## Calculated density of states near the Fermi level and volume per atom of crystals of two elements

The table lists the density of states near the Fermi level and volume per atom of 10 crystals of two elements, calculated with r2SCAN+SOC in the unnamed plane-wave code.

| crystal | structure | DOS within 0.2 eV of the Fermi level (states/eV per atom) | volume per atom (Å³) |
|---|---|---|---|
| Rh5Mo | P-62m | 1.1 | 13.9 |
| VPt | Pmma | 1.0 | 14.0 |
| Cu2Sn3 | P-3m1 | 0.4 | 21.1 |
| Ni3Ge | P6_3/mmc | 0.6 | 11.0 |
| Ti2N | rutile | 0.5 | 12.3 |
| Pt3Sn | Cu3Au type | 0.3 | 16.3 |
| Pt3Re | I4/mmm | 0.7 | 14.9 |
| SrAl2 | cubic Laves | 0.5 | 23.5 |
| ThSi | P6_3/mmc | 0.3 | 33.7 |
| W5Mo3 | P4/mmm | 0.4 | 15.8 |

The data show a general trend of density of states near the Fermi level falling with increasing volume per atom. Pt3Re deviates from this trend: its volume per atom (14.9 Å³) exceeds that of Ti2N (12.3 Å³), yet its density of states near the Fermi level (0.7 states/eV per atom) is higher than that of Ti2N (0.5 states/eV per atom).